Results for crystals that contain sulfur: density of states near the Fermi level and mean nearest-neighbour distance

The following table gives the density of states near the Fermi level and mean nearest-neighbour distance for 10 crystals that contain sulfur. The values are results of PBE calculations run in the unnamed code.

```
crystal    structure  DOS within 0.2 eV of the Fermi level (states/eV per atom)  mean nearest-neighbour distance (Å)
MoSO          P4/nmm                                                      0.527                                2.261
GaCuS2          P3m1                                                      0.127                                2.270
Li4Cd2CS2     P4/mmm                                                      0.293                                2.329
WMoS6         P4/mmm                                                      0.662                                2.337
TiS        NiAs type                                                      0.625                                2.480
Mg2ZnCuS4       P4mm                                                      0.376                                2.498
Ti2SeS         P-6m2                                                      0.595                                2.517
Cd4As2S         P3m1                                                      0.081                                2.554
La2TiPtS6      Fm-3m                                                      0.372                                2.567
ScS        rock salt                                                      0.542                                2.608
```

The crystals ScS and MoSO mark the two ends of the range in mean nearest-neighbour distance, with 2.608 Å and 2.261 Å, respectively. For the crystals considered here, the mean nearest-neighbour distance and the density of states near the Fermi level vary largely independently of each other. With a mean nearest-neighbour distance of 2.329 Å, Li4Cd2CS2 is nearly matched by WMoS6 (2.337 Å) in this respect, yet the density of states near the Fermi level differs markedly, being 0.293 states/eV per atom for Li4Cd2CS2 and 0.662 states/eV per atom for WMoS6. These calculations do not establish that each of the crystals can be prepared, and some have so far been described only on paper.